### Computed distance to the site's neighbours, change in volume per atom and substitution energy across point defects in crystals that contain silicon

For 8 point defects in crystals that contain silicon, the table gives the distance to the site's neighbours, change in volume per atom and substitution energy. These are calculated values, obtained with PET-OMat-S+D3(BJ) in UPET 0.3.1.

| crystal | crystal structure | defect | mean distance to neighbours (Å) | change in volume (%) | substitution energy (eV) |
|---|---|---|---|---|---|
| Zr2SiGeO8 | I-4 | Ta-doped, cell of 48 atoms | 2.133 | -1.00 | 2.052 |
| Si5SnC6 | R3 | Ga-doped, cell of 48 atoms | 2.023 | -0.92 | -0.564 |
| Ti2PdPtSi2 | Pmn2_1 | Al-doped, cell of 24 atoms | 2.600 | 0.75 | 0.778 |
| Si3N4 | I-43d | C-doped, cell of 28 atoms | 1.811 | 1.14 | 3.260 |
| Sc2Si2O7 | C2/m | Ga-doped, cell of 33 atoms | 1.819 | 2.15 | 5.054 |
| Si3GeC4 | P-43m | In-doped, cell of 32 atoms | 2.138 | 2.31 | 2.746 |
| Cs2SiF6 | Fm-3m | Sb-doped, cell of 36 atoms | 2.059 | 3.02 | 5.446 |
| SiO2 | P4_2/mnm | As-doped, cell of 24 atoms | 1.932 | 4.60 | 6.801 |

At 4.60 %, As-doped SiO2 tops the table in change in volume per atom, while Ta-doped Zr2SiGeO8 sits at the bottom with -1.00 %. As a rough rule in this set, the larger the change in volume per atom, the higher the substitution energy, with some pairs breaking the pattern. A case that breaks the pattern is Ga-doped Si5SnC6. Its change in volume per atom of -0.92 % is larger than the -1.00 % of Ta-doped Zr2SiGeO8, and yet its substitution energy, at -0.564 eV, is lower than the 2.052 eV of Ta-doped Zr2SiGeO8. All defects here carry no charge. Their energies refer to atoms exchanged with the pure elements.